Listed below are the density of states at the Fermi level and minimum optical phonon frequency of 6 crystals of space group P3m1, as calculated with PBE in VASP 6.6.1.

```
crystal  DOS at the Fermi level (states/eV per atom)  min. optical phonon at Γ (cm⁻¹)
Ga2SbP                                           0.1                            49.13
SiGe2Sn                                          0.1                            44.07
Ga2PN                                            0.1                            91.37
WMoN2                                            0.3                            94.56
AlNiCu                                           0.5                           104.84
AlCoCu                                           0.8                           105.54
```

On the whole, minimum optical phonon frequency follows density of states at the Fermi level: where the density of states at the Fermi level is higher, the minimum optical phonon frequency tends to be higher.